This section reports calculated ionisation energy, band gap and electron affinity for 17 films with (010) faces. All values were obtained with HSE06@PBE as implemented in GPAW. The crystal structures used in these calculations had previously been relaxed with PBE.

| crystal | crystal structure | film | ionisation energy (eV) | band gap (eV) | electron affinity (eV) |
|---|---|---|---|---|---|
| AlGa2As3(010) | Imm2 | 12.2 Å | 5.450 | 1.60 | 3.851 |
| AlGaSbAs(010) | Cm | 8.4 Å | 5.224 | 1.54 | 3.688 |
| Al4SbAs3(010) | Cm | 4.1 Å | 5.875 | 2.44 | 3.437 |
| GaInAsP(010) | Pmc2_1 | 7.2 Å | 5.238 | 1.65 | 3.587 |
| SiO2(010) | Cc | 4.4 Å | 9.670 | 7.27 | 2.396 |
| Cd3Te2Se(010) | Imm2 | 20.6 Å | 5.748 | 1.49 | 4.256 |
| Na3Ag2F5(010) | Immm | 9.7 Å | 6.603 | 3.34 | 3.267 |
| Zn2Cd2Hg2Te3Se3(010) | – | 9 Å, Se at the surface | 5.810 | 1.42 | 4.391 |
| SiGeO4(010) | Cc | 4.4 Å | 9.690 | 6.07 | 3.624 |
| Al2GaP3(010) | Cc | 11.7 Å | 6.065 | 1.92 | 4.145 |
| Cd3TeSeS(010) | Imm2 | 6.6 Å | 5.863 | 1.91 | 3.953 |
| AlGa2InP4(010) | Cm | 9.9 Å | 5.876 | 2.19 | 3.682 |
| LiSbSe2(010) | P2_1/m | 14.4 Å | 5.133 | 0.66 | 4.476 |
| SiGe5(010) | Imm2 | 12.1 Å, H-capped | 4.728 | 1.24 | 3.489 |
| AlGaInP3(010) | Cm | 8.0 Å | 5.916 | 2.16 | 3.760 |
| Al2GaSb3(010) | Imm2 | 13.2 Å | 5.005 | 1.09 | 3.913 |
| Al4As3P(010) | Cm | 6.0 Å | 5.852 | 1.01 | 4.842 |

At the two ends of the range in band gap are LiSbSe2(010), with 0.66 eV, and SiO2(010), with 7.27 eV. In general, the ionisation energy is higher where the band gap is larger, with some exceptions. One departure from the trend concerns AlGaSbAs(010) and Al4As3P(010). With a band gap of 1.54 eV, AlGaSbAs(010) lies above Al4As3P(010) at 1.01 eV, but its ionisation energy, 5.224 eV, is lower than that of Al4As3P(010), 5.852 eV. The tendency likewise fails for Al4SbAs3(010) relative to Al2GaP3(010). With values of 2.44 eV and 1.92 eV, the band gap of Al4SbAs3(010) is larger, whereas its ionisation energy (5.875 eV) is lower than that of Al2GaP3(010) (6.065 eV).